# Overview of density and band gap for crystals of space group Cm

Below are 6 crystals of space group Cm with their density and band gap, as calculated in VASP with PBE. Unlike the other columns, the mean atomic mass needs no calculation beyond the formula.

```
crystal       density (g/cm³)  band gap (eV)  mean atomic mass (u)
MgZn3Se4                4.548          1.389                 67.04
AlGa3Bi2As2             5.912          0.000                100.49
Al5Ga3Sb2As6            4.282          0.564                 64.82
Mg6SbAs3                3.559          0.600                 49.24
TaNbSe5                 4.932          0.499                 95.53
Co2HgO3                 7.084          0.000                 61.08
```

On the whole, the density and the band gap move in opposite directions: a higher density tends to come with a smaller band gap. MgZn3Se4 and Al5Ga3Sb2As6 do not follow this. The density of MgZn3Se4 is higher (4.548 g/cm³ versus 4.282 g/cm³), but its band gap of 1.389 eV is larger than the 0.564 eV of Al5Ga3Sb2As6. Band gaps calculated with PBE are usually smaller than measured ones. PBE usually gives volumes slightly larger than measured ones, so the densities come out slightly too low.